Entries: 12 crystals that contain nitrogen. Columns: elastic constant C44, formation energy and transverse speed of sound, as calculated with PET-MAD-S 1.6 in UPET.

| crystal | structure | C44 (GPa) | formation energy (eV/atom) | transverse speed of sound (km/s) |
|---|---|---|---|---|
| NbVN2 | P3m1 | 26.32 | -1.0045 | 2.507 |
| YScIn2N4 | P3m1 | 53.97 | -0.9838 | 2.654 |
| Ba2Hf2H3N3 | P-4m2 | 65.66 | -1.1139 | 2.979 |
| ZrHfGeN | R3m | 94.32 | -1.2613 | 3.008 |
| ZrNF | half-Heusler | 25.79 | -2.6167 | 3.169 |
| Nb4CN2 | I4/mmm | 83.26 | -0.9898 | 3.562 |
| Ge2SnN4 | R3m | 118.46 | 0.0328 | 4.325 |
| B4As2PN | R3m | 122.97 | -0.0542 | 4.394 |
| CaMgHN | I-4m2 | 61.74 | -0.7384 | 4.681 |
| TaV2CN2 | P3m1 | 192.04 | -1.0143 | 4.896 |
| TiNbCN | P4/mmm | 126.26 | -1.2732 | 4.973 |
| Si3N4 | I-43d | 220.18 | -1.2117 | 6.663 |

The formation energy is highest for Ge2SnN4 and lowest for ZrNF, at 0.0328 eV/atom and -2.6167 eV/atom. In this set, the formation energy does not follow the transverse speed of sound in any clear way.